Films that contain lithium: mean nearest-neighbour distance, electron affinity, band gap and ionisation energy

Below are mean nearest-neighbour distance, electron affinity, band gap and ionisation energy of 9 films that contain lithium. All values were calculated with PBE in the unnamed plane-wave code.

```
crystal           crystal structure                     film  mean nearest-neighbour distance (Å)  electron affinity (eV)  band gap (eV)  ionisation energy (eV)
LiSiNO(100)                  Pca2_1                    7.9 Å                                 1.70                    2.48          3.501                    5.99
Li2GeO3(100)                 Cmc2_1                    4.8 Å                                 1.80                    2.50          3.572                    6.07
LiNbO3(10-11)                   R-3                   13.0 Å                                 1.90                    3.70          3.703                    7.40
Li2ClF(11-20)                  P3m1                    7.1 Å                                 1.94                    1.67          5.606                    7.28
Li5Zn7Ag2P7(110)                  –  14 Å, Ag at the surface                                 2.47                    3.95          0.575                    4.53
Li3AgBrCl3(100)                I4mm                    7.8 Å                                 2.47                    3.17          2.774                    5.95
LiInSe2(010)                 Pna2_1                    4.3 Å                                 2.50                    3.94          2.207                    6.15
Ca4LiGaAs4(010)                  Cm                    8.5 Å                                 2.64                    3.35          0.469                    3.82
Na3LiI4(10-10)                 R-3m                    6.5 Å                                 2.91                    2.46          1.910                    4.37
```

Crystals with a larger mean nearest-neighbour distance mostly have a smaller band gap, with some exceptions. Compare Li2ClF(11-20) and LiSiNO(100). Li2ClF(11-20) has a larger mean nearest-neighbour distance (1.94 Å vs 1.70 Å), but its band gap is larger: 5.606 eV vs 3.501 eV. Mean nearest-neighbour distance spans from 1.70 Å for LiSiNO(100) to 2.91 Å for Na3LiI4(10-10).